Properties of crystals of space group R-3m that contain sulfur: elastic constant C33, density of states near the Fermi level, bulk modulus and mean nearest-neighbour distance

Listed here are elastic constant C33, density of states near the Fermi level, bulk modulus and mean nearest-neighbour distance for 11 crystals of space group R-3m that contain sulfur. The values were obtained from calculations with PBEsol in the unnamed code.

| crystal | C33 (GPa) | DOS within 0.2 eV of the Fermi level (states/eV per atom) | bulk modulus (GPa) | mean nearest-neighbour distance (Å) |
|---|---|---|---|---|
| Sc3S2 | 154.8 | 0.956 | 89.07 | 2.549 |
| Ti2Ni3S2 | 287.2 | 0.928 | 149.24 | 2.286 |
| CoNiS2 | 410.5 | 0.795 | 118.49 | 2.121 |
| Hf2Ni3S2 | 288.4 | 0.677 | 157.27 | 2.341 |
| Sc2SeS | 152.2 | 0.496 | 98.22 | 2.588 |
| Sc2Ni3S2 | 170.4 | 0.451 | 108.30 | 2.297 |
| Sc2AsS | 160.5 | 0.372 | 98.80 | 2.634 |
| Ir3Sn2S2 | 235.0 | 0.352 | 134.92 | 2.448 |
| Sc2GeS | 147.9 | 0.338 | 89.80 | 2.642 |
| Ta2CS | 367.1 | 0.328 | 226.45 | 2.287 |
| InAgS2 | 109.5 | 0.192 | 83.49 | 2.658 |

Where the elastic constant C33 is higher, the mean nearest-neighbour distance is usually smaller. An exception is seen for Hf2Ni3S2 and Ti2Ni3S2: Hf2Ni3S2 has the higher elastic constant C33 of the two (288.4 GPa against 287.2 GPa), yet its mean nearest-neighbour distance is larger (2.341 Å against 2.286 Å). A mean elastic constant C33 of 157.2 GPa is found for the 5 crystals that contain scandium. For the others, the mean is 282.9 GPa. CoNiS2 shows the highest elastic constant C33 of the table and InAgS2 the lowest.